The table below lists the maximum shift of a host atom and defect formation energy of 6 zirconium interstitials in crystals that contain oxygen, as calculated with PET-OMat-S in UPET.

| crystal | crystal structure | defect | max. shift of a host atom (Å) | defect formation energy (eV) |
|---|---|---|---|---|
| ZrO2 | P4_2/nmc | Zr interstitial, cell of 25 atoms | 0.2 | 3.455 |
| Zr3HfO8 | Pmm2 | Zr interstitial, cell of 25 atoms | 0.3 | 3.137 |
| Zr4H7O | P-43m | Zr interstitial, cell of 25 atoms | 1.0 | 6.054 |
| ZrHfO4 | P-4m2 | Zr interstitial, cell of 25 atoms | 0.2 | 3.865 |
| BaZrO3 | cubic perovskite | Zr interstitial, cell of 41 atoms | 0.6 | 6.719 |
| Zr4O | R-3 | Zr interstitial, cell of 31 atoms | 0.7 | 2.764 |

The maximum shift of a host atom does not follow the defect formation energy in any evident way here. Of the crystals listed, the Zr interstitial in BaZrO3 has the highest defect formation energy, 6.719 eV, and the Zr interstitial in Zr4O the lowest, 2.764 eV. Only neutral defects are treated, and the exchange of atoms is taken with respect to the pure elements.